### Calculated work function and density of states near the Fermi level of films with (100) faces

The table below lists the work function and density of states near the Fermi level of 9 films with (100) faces, as calculated with WC in GPAW. The crystal structures had been relaxed beforehand with PBEsol.

```
crystal            crystal structure                     film  work function (eV)  DOS within 0.2 eV of the Fermi level (states/eV per atom)
HfSi(100)                       Pnma                    6.8 Å                2.91                                                        0.5
FeCo(100)                       Cmmm                    5.6 Å                3.58                                                        1.2
In8Cu3Ag3Sn4(100)                  –  10 Å, Sn at the surface                4.30                                                        0.5
PtBi2(100)                    I4/mmm                   10.2 Å                4.37                                                        0.3
CuAg2Sn(100)                  Pmn2_1                    9.2 Å                4.59                                                        0.2
CoCuGe2(100)                  Pmn2_1                    8.7 Å                4.65                                                        0.6
NiPtGe2(100)                  Pmn2_1                    3.6 Å                4.89                                                        0.4
HfNi2Pt2W(100)                     –   8 Å, Pt at the surface                5.17                                                        0.9
Au3Pd(100)                    I4/mmm                    6.1 Å                5.22                                                        0.3
```

The density of states near the Fermi level is highest for FeCo(100), at 1.2 states/eV per atom, and lowest for CuAg2Sn(100), at 0.2 states/eV per atom. In these data, knowledge of the work function gives little indication of the density of states near the Fermi level. With a work function of 5.17 eV, HfNi2Pt2W(100) closely matches Au3Pd(100) (5.22 eV), but the density of states near the Fermi level of HfNi2Pt2W(100), 0.9 states/eV per atom, is clearly distinct from the 0.3 states/eV per atom of Au3Pd(100).